For 8 crystals that contain aluminium, we calculated the volume per atom, formation energy, net spin moment per atom and density with PBEsol, using VASP. The results are collected in the table that follows.

\begin{tabular}{lrrrrr}
\hline
crystal & structure & volume per atom (Å³) & formation energy (eV/atom) & net moment per atom (μB) & density (g/cm³) \\
\hline
AlGaFe4O8 & F-43m & 10.2 & -1.63 & 1.286 & 5.2 \\
AlFe3Si & Pm-3m & 14.0 & 0.47 & 0.966 & 5.3 \\
Al2Co2CuRh & P-4m2 & 14.9 & 0.11 & 0.550 & 6.3 \\
AlRu2O4 & spinel & 10.3 & -1.32 & 0.144 & 6.7 \\
Al2Co6C & P4/mmm & 10.3 & -0.26 & 0.444 & 7.5 \\
MnAl4FeMo6 & I4mm & 14.2 & -0.14 & 0.059 & 7.7 \\
Eu2AlPd2 & Fdd2 & 21.9 & -0.76 & 2.780 & 8.2 \\
NdAlAu & P6\_3/mmc & 21.7 & -0.68 & 1.130 & 9.4 \\
\hline
\end{tabular}

Of all the crystals in the table, Eu2AlPd2 has the largest volume per atom, at 21.9 Å³, and AlGaFe4O8 has the smallest, at 10.2 Å³. There is a general tendency in the table for a larger volume per atom to go along with a higher density. One exception is Al2Co2CuRh. Its volume per atom of 14.9 Å³ is larger than the 10.3 Å³ of Al2Co6C, but its density, at 6.3 g/cm³, is lower than that of Al2Co6C, at 7.5 g/cm³. To find a crystal's density, one divides the mean atomic mass by the volume per atom. Taking the mass in u and the volume in Å³, the quotient times 1.6605 is the density in g/cm³.